Computed longitudinal speed of sound, elastic constant C44, band gap and Debye temperature across crystals of three elements

Runs with PBEsol in GPAW give the longitudinal speed of sound, elastic constant C44, band gap and Debye temperature of 7 crystals of three elements shown below.

| crystal | structure | longitudinal speed of sound (km/s) | C44 (GPa) | band gap (eV) | elastic Debye temperature (K) |
|---|---|---|---|---|---|
| NaAuSe | P6_3/mmc | 2.783 | 7.79 | 0.00 | 148 |
| SnPb2S3 | P-3m1 | 3.853 | 51.08 | 0.00 | 247 |
| Li2CdCl4 | spinel | 4.018 | 17.66 | 3.61 | 228 |
| In4SbP3 | I-42m | 4.401 | 38.43 | 0.21 | 263 |
| AgGaS2 | P-4m2 | 4.671 | 29.20 | 0.48 | 261 |
| NbRhGe | half-Heusler | 5.812 | 92.20 | 0.63 | 380 |
| TaNbC | P-3m1 | 5.939 | 88.92 | 0.00 | 440 |

Crystals with a higher elastic constant C44 tend to have a higher Debye temperature as well. Exceptions exist, among them SnPb2S3 and In4SbP3. The elastic constant C44 of SnPb2S3 is higher (51.08 GPa versus 38.43 GPa), while its Debye temperature is lower (247 K versus 263 K). The elastic constant C44 is highest for NbRhGe, at 92.20 GPa, and lowest for NaAuSe, at 7.79 GPa.